**Table of minimum direct gaps for crystals that contain phosphorus**

Here we look at 11 crystals that contain phosphorus. Their minimum direct gaps were calculated in GPAW 26.7.0 with WC, and the table below shows the results. The crystal structures used here had been relaxed beforehand with r2SCAN. The mean atomic mass in the table is not a result of the calculations, since it follows directly from the chemical formula.

| crystal | structure | mean atomic mass (u) | minimum direct gap (eV) |
|---|---|---|---|
| AlPO4 | P6_422 | 20 | 5.8 |
| Ga2InAs2P | Imm2 | 73 | 0.4 |
| AlSiP | P3m1 | 29 | 1.8 |
| Ga5InP6 | P3m1 | 54 | 1.1 |
| CsMg4P3 | P4/mmm | 40 | 1.6 |
| Al2InP3 | Imm2 | 44 | 1.5 |
| CsBe4P3 | P4/mmm | 33 | 1.0 |
| AlGeP | P3m1 | 44 | 1.0 |
| Nb2VPO10 | Pm | 31 | 1.1 |
| CsPH2O4 | P2_1/m | 29 | 5.5 |
| MgSiP2 | I-42d | 29 | 1.3 |

- Of all the crystals here, AlPO4 has the largest minimum direct gap (5.8 eV), while Ga2InAs2P has the smallest (0.4 eV).
- On the whole, the mean atomic mass falls as the minimum direct gap rises: where the minimum direct gap is larger, the mean atomic mass is usually lower.
- You can see an exception in Al2InP3 and CsBe4P3: Al2InP3 has the larger minimum direct gap of the two, 1.5 eV compared with 1.0 eV, and still its mean atomic mass (44 u) is higher than that of CsBe4P3 (33 u).
- Likewise, the mean atomic mass of CsMg4P3, 40 u, is higher than that of Nb2VPO10, 31 u, even though the minimum direct gap of CsMg4P3 is larger (1.6 eV versus 1.1 eV).
- Averaged over the 3 crystals that contain oxygen, the minimum direct gap comes to 4.1 eV, compared with 1.2 eV for the rest of the table.